### Table: volume per atom and formation energy of crystals of space group Pnma

Entries: 14 crystals of space group Pnma. Columns: volume per atom and formation energy, as calculated with SevenNet-0 in SevenNet 0.13.0.

| crystal | volume per atom (Å³) | formation energy (eV/atom) |
|---|---|---|
| CoB | 7.7 | −0.44 |
| Ni3B | 9.4 | −0.28 |
| MgCO3 | 10.0 | −2.06 |
| NaLiO | 10.2 | −1.49 |
| CoWB | 10.3 | −0.52 |
| TiB | 10.6 | −0.90 |
| NaSbO3 | 11.8 | −1.59 |
| CaZrO3 | 13.3 | −3.28 |
| TiSO5 | 14.2 | −2.10 |
| LaLuO3 | 14.7 | −3.61 |
| Pd3P | 14.9 | −0.47 |
| HfPdSi | 16.3 | −0.96 |
| ZnAsS | 22.5 | −0.37 |
| NaAgS | 23.8 | −0.54 |

The volume per atom spans 7.7 Å³ (CoB) to 23.8 Å³ (NaAgS). No clear link between the formation energy and the volume per atom is visible here. Crystals that contain sulfur, 3 in all, show a mean volume per atom of 20.2 Å³. For the others the mean is 11.7 Å³.